Calculated density of states near the Fermi level and maximum shift of a host atom for point defects in crystals that contain tungsten

The table lists the density of states near the Fermi level and maximum shift of a host atom of 15 point defects in crystals that contain tungsten, calculated with rVV10 in the unnamed plane-wave code.

| crystal | crystal structure | defect | DOS within 0.4 eV of the Fermi level (states/eV per atom) | max. shift of a host atom (Å) |
|---|---|---|---|---|
| TaWSe2S2 | P3m1 | W-on-Se antisite (next to 3 W), cell of 24 atoms | 0.51 | 0.15 |
| NbW3Se8 | P-6m2 | W-on-Se antisite (site 2 of 4), cell of 36 atoms | 0.34 | 0.17 |
| TaWMo2S8 | Pmm2 | Ta-on-Mo antisite (site 1 of 2), cell of 24 atoms | 0.32 | 0.03 |
| TaWTeSe3 | P3m1 | H interstitial, cell of 25 atoms | 0.32 | 0.06 |
| NbWSe4 | P-6m2 | H interstitial, cell of 25 atoms | 0.31 | 0.06 |
| VWTe2Se2 | P-6m2 | Se interstitial, cell of 25 atoms | 0.41 | 1.35 |
| WMo3Te6Se2 | – | W-on-Te antisite (site 3 of 6), sheet, cell of 24 atoms | 0.38 | 0.45 |
| WMoTe4 | Pm | W-on-Te antisite (site 6 of 8), cell of 24 atoms | 0.36 | 0.25 |
| NbWSe3S | Pmm2 | W-on-Nb antisite (next to 6 Se), cell of 24 atoms | 0.38 | 0.07 |
| TaWSeS3 | P3m1 | S-on-Ta antisite (next to 6 S), cell of 36 atoms | 0.28 | 0.33 |
| HfWSe2S2 | P3m1 | Se vacancy (next to 3 Hf), cell of 23 atoms | 0.24 | 0.61 |
| TiWMo2Te8 | Imm2 | W interstitial, cell of 25 atoms | 0.27 | 0.75 |
| TaWMoS6 | P3m1 | S-on-W antisite, cell of 36 atoms | 0.36 | 0.16 |
| W2Mo2Te7Se | Pm | W vacancy (next to 1 Se, 5 Te and 2 W), cell of 23 atoms | 0.48 | 0.44 |
| NbWTeSe3 | P3m1 | Cu interstitial, cell of 25 atoms | 0.39 | 0.24 |

In this table, the maximum shift of a host atom and the density of states near the Fermi level show no clear relation. A mean maximum shift of a host atom of 0.51 Å holds for the 7 crystals that contain tellurium. The remaining ones average 0.20 Å.